# Results table: surface energy and electron affinity of films that contain oxygen

Calculated with revPBE in SIESTA 5.4.2, the surface energy and electron affinity of 8 films that contain oxygen are collected in the table below.

```json
[
  {"crystal": "HfO2(100)", "crystal structure": "P4_2/nmc", "film": "5.4 Å", "surface energy (J/m²)": 1.6, "electron affinity (eV)": 1.902},
  {"crystal": "HfGeO4(10-10)", "crystal structure": "P6_3mc", "film": "5.2 Å", "surface energy (J/m²)": 1.1, "electron affinity (eV)": 4.198},
  {"crystal": "In2O3(0001)", "crystal structure": "R-3c", "film": "9.8 Å", "surface energy (J/m²)": 1.0, "electron affinity (eV)": 5.210},
  {"crystal": "TiO2(100)", "crystal structure": "C2/m", "film": "11.7 Å", "surface energy (J/m²)": 0.6, "electron affinity (eV)": 4.518},
  {"crystal": "Ta2O5(010)", "crystal structure": "Pmmn", "film": "13.1 Å", "surface energy (J/m²)": 0.6, "electron affinity (eV)": 4.099},
  {"crystal": "Nb2O5(100)", "crystal structure": "C2/m", "film": "19.4 Å", "surface energy (J/m²)": 0.6, "electron affinity (eV)": 4.267},
  {"crystal": "YTaO4(100)", "crystal structure": "I-4m2", "film": "8.0 Å", "surface energy (J/m²)": 0.5, "electron affinity (eV)": 2.695},
  {"crystal": "NaBiO2(001)", "crystal structure": "C2/c", "film": "9.6 Å", "surface energy (J/m²)": 0.3, "electron affinity (eV)": 2.439}
]
```

There is no evident trend linking electron affinity to surface energy in the data below. At the top of the surface energy range sits HfO2(100) with 1.6 J/m². At the bottom is NaBiO2(001) with 0.3 J/m².